**Results for crystals that contain cobalt: net spin moment per atom and volume per atom**

I computed the net spin moment per atom and volume per atom of 12 crystals that contain cobalt at the revPBE level with SIESTA 5.4.2, and the table below summarizes the values.

\begin{tabular}{lrrr}
\hline
crystal & structure & net moment per atom (μB) & volume per atom (Å³) \\
\hline
CoNi3PdPt3 & P-4m2 & 0.71 & 13.6 \\
CoNiPCl & P3m1 & 0.49 & 16.5 \\
BaCo2AsPO8 & R3 & 0.46 & 13.3 \\
Co3Ir & P-6m2 & 1.38 & 12.4 \\
Co4Si3Ge & Pm & 0.18 & 12.3 \\
HfAl2Co3 & P6/mmm & 0.15 & 13.9 \\
FeCoF4 & Cmmm & 0.23 & 12.7 \\
TiAlCoPt & Pmmm & 0.30 & 14.4 \\
VCo4Mo & C2/m & 0.55 & 12.1 \\
CoNiSi & P6\_3/mmc & 0.12 & 11.0 \\
Sr2MnCoO5 & P4/mmm & 0.67 & 13.0 \\
CoNiPBr & P3m1 & 0.50 & 18.7 \\
\hline
\end{tabular}

CoNiPBr has the largest volume per atom in the table, at 18.7 Å³, while the smallest volume per atom, 11.0 Å³, belongs to CoNiSi. The net spin moments per atom show no clear dependence on the volumes per atom in this table. Averaged over the 3 crystals that contain phosphorus, the volume per atom is 16.2 Å³. For the remaining crystals, the mean is 12.8 Å³. Although their volumes per atom are almost equal, at 12.4 Å³ for Co3Ir and 12.3 Å³ for Co4Si3Ge, the net spin moment per atom differs clearly: 1.38 μB against 0.18 μB.